# Calculated formation energy, basal-plane product of resistivity and mean free path and c-axis Drude plasma energy of crystals of space group I4/mmm

For 13 crystals of space group I4/mmm, the formation energy, basal-plane product of resistivity and mean free path and c-axis Drude plasma energy listed here come from calculations with r2SCAN, carried out in the unnamed plane-wave code.

```
crystal,formation energy (eV/atom),basal-plane product of resistivity and mean free path (×10⁻¹⁶ Ω m²),c-axis Drude plasma energy (eV)
NbMo2,-0.1160,8.07,6.74
Nb2V,0.0478,4.25,6.47
TaPd2,-0.4537,14.85,4.19
LuNi2B2C,-0.5752,9.52,4.65
ZrNi2Si2,-0.8466,11.72,6.51
LaCo2Ge2,-0.5178,21.50,5.14
BaRu2As2,-0.8200,23.54,2.32
Ti2MoN3,-1.3618,5.11,4.89
YNi2P2,-1.0960,17.09,4.56
HfCd3,0.1505,13.18,5.11
NbRu2,-0.0623,6.97,3.75
Nb2MoCN2,-0.7153,4.81,4.92
TiPd2,-0.6568,9.15,3.21
```

In this set of crystals, the c-axis Drude plasma energy does not appear to depend in any clear way on the formation energy. Of all the crystals listed, HfCd3 has the highest formation energy, namely 0.1505 eV/atom, and Ti2MoN3 the lowest, namely -1.3618 eV/atom. The 4 crystals in the table that contain niobium have a mean formation energy of -0.2115 eV/atom, compared with -0.6864 eV/atom for the rest.